### The minimum optical phonon frequency and volume per atom of crystals that contain copper

The 9 crystals that contain copper in the table below are compared by their minimum optical phonon frequency and volume per atom. Every entry is a calculated value, obtained with PET-OMAD-S as implemented in UPET 0.3.1.

```
crystal   structure  min. optical phonon at Γ (cm⁻¹)  volume per atom (Å³)
CuPdSb2       P-3m1                               96                  19.5
GaCdCu         Pmmm                               52                  17.6
ScCuS2         P3m1                              112                  17.5
CuPd3Sn2       Immm                               49                  16.6
Al6CuAg      P4/mmm                               75                  15.4
Ga2CuIr     Heusler                               74                  13.6
CuAgN         P-6m2                               91                  13.2
Al2Cu5Rh       R-3m                               74                  12.2
AlCu6Ge        Pmm2                              105                  12.1
```

The minimum optical phonon frequency ranges from 49 cm⁻¹ for CuPd3Sn2 to 112 cm⁻¹ for ScCuS2. No consistent connection between minimum optical phonon frequency and volume per atom can be read from these values. Similar minimum optical phonon frequencies of 75 cm⁻¹ and 74 cm⁻¹ conceal a clear difference in volume per atom between Al6CuAg and Al2Cu5Rh: 15.4 Å³ compared with 12.2 Å³.